This table holds minimum direct gap, electron affinity and ionisation energy for 13 films with (110) faces. The calculations used PBEsol as implemented in VASP. Before the calculations, the structures were relaxed with PBE.

```
crystal        crystal structure                    film  minimum direct gap (eV)  electron affinity (eV)  ionisation energy (eV)
Rb2KScH6(110)              Fm-3m                   6.5 Å                     2.87                     1.5                     4.4
CsAu(110)              CsCl type                  12.4 Å                     1.43                     2.4                     3.8
ScN(110)               rock salt                   9.6 Å                     0.74                     3.0                     3.4
SiGe(110)            zinc blende         6.0 Å, H-capped                     1.45                     3.3                     4.7
SiGe2Sn(110)               I-42d         8.3 Å, H-capped                     1.10                     3.6                     4.6
AlN(110)             zinc blende                   4.7 Å                     2.05                     3.7                     5.2
MgZn2O3(110)              Cmc2_1                   9.7 Å                     1.81                     4.0                     5.7
Ga2BiSb(110)               I-42d                   8.9 Å                     0.43                     4.1                     4.3
GaSb(110)            zinc blende                  17.6 Å                     0.35                     4.2                     4.5
In2SbAs(110)                   –  9 Å, As at the surface                     0.56                     4.2                     4.8
AlP(110)             zinc blende                  15.6 Å                     1.61                     4.5                     5.7
BAs(110)             zinc blende                  20.4 Å                     1.43                     4.9                     5.1
Cd2As2O7(110)               C2/m                  11.1 Å                     1.92                     5.6                     7.3
```

Across the table, the electron affinity ranges from 1.5 eV for Rb2KScH6(110) to 5.6 eV for Cd2As2O7(110). Where the ionisation energy is higher, the electron affinity is usually larger too. Not all crystals follow this. SiGe(110) has a higher ionisation energy than Ga2BiSb(110), 4.7 eV against 4.3 eV. Its electron affinity, 3.3 eV, is still smaller than the 4.1 eV of Ga2BiSb(110). AlN(110) and GaSb(110) are also an exception. AlN(110) has the higher ionisation energy (5.2 eV against 4.5 eV), but its electron affinity is smaller: 3.7 eV against 4.2 eV. For the 3 crystals that contain arsenic, the electron affinity averages 4.9 eV. The remaining crystals average 3.4 eV.